## Calculated volume per atom, Fermi velocity and density of states near the Fermi level of crystals of space group Pmm2

For 13 crystals of space group Pmm2, the table reports volume per atom, Fermi velocity and density of states near the Fermi level as obtained from calculations with LDA. These calculations were carried out in VASP 6.6.1. The mean atomic mass is not a calculated result. It follows directly from the chemical formula.

| crystal | volume per atom (Å³) | mean Fermi velocity (×10⁵ m/s) | DOS within 0.2 eV of the Fermi level (states/eV per atom) | mean atomic mass (u) |
|---|---|---|---|---|
| TaSiC2 | 11.3 | 3.8 | 0.36 | 58.3 |
| AlWN2 | 9.4 | 5.4 | 0.23 | 59.7 |
| VWC2 | 9.6 | 3.1 | 0.70 | 64.7 |
| Co3Pd | 11.2 | 3.1 | 0.80 | 70.8 |
| Y2ScNb | 23.7 | 2.4 | 1.20 | 78.9 |
| NbWSiC | 13.2 | 4.1 | 0.44 | 79.2 |
| TaNbP2 | 15.4 | 3.5 | 0.19 | 84.0 |
| La2ScV | 24.0 | 2.0 | 1.35 | 93.4 |
| TaWSiN | 12.9 | 4.7 | 0.36 | 101.7 |
| La2ScNb | 24.5 | 2.5 | 1.32 | 103.9 |
| PtRu3 | 13.5 | 4.1 | 1.00 | 124.6 |
| Ag3Au | 16.2 | 11.4 | 0.25 | 130.1 |
| TaAgIrMo | 15.3 | 3.7 | 0.74 | 144.2 |

In most cases, a higher density of states near the Fermi level goes with a lower Fermi velocity. The trend does not hold for NbWSiC relative to TaNbP2. The density of states near the Fermi level is higher for NbWSiC (0.44 states/eV per atom) than for TaNbP2 (0.19 states/eV per atom). The Fermi velocity of NbWSiC (4.1 ×10⁵ m/s) is nonetheless higher than that of TaNbP2 (3.5 ×10⁵ m/s).

Another exception involves PtRu3 and VWC2. Here PtRu3 has a higher density of states near the Fermi level, 1.00 states/eV per atom versus 0.70 states/eV per atom. Its Fermi velocity of 4.1 ×10⁵ m/s is still higher than the 3.1 ×10⁵ m/s of VWC2. The density of states near the Fermi level ranges from 0.19 states/eV per atom for TaNbP2 to 1.35 states/eV per atom for La2ScV. The mean density of states near the Fermi level is 1.29 states/eV per atom over the 3 crystals that contain scandium. Over all other crystals it is 0.51 states/eV per atom.

Volumes from LDA tend to fall a little short of measured values. As a result, the calculated densities are slightly high. Not every crystal considered here is known to be producible. Calculations of this type cannot decide that question, and some of the crystals exist only in theory.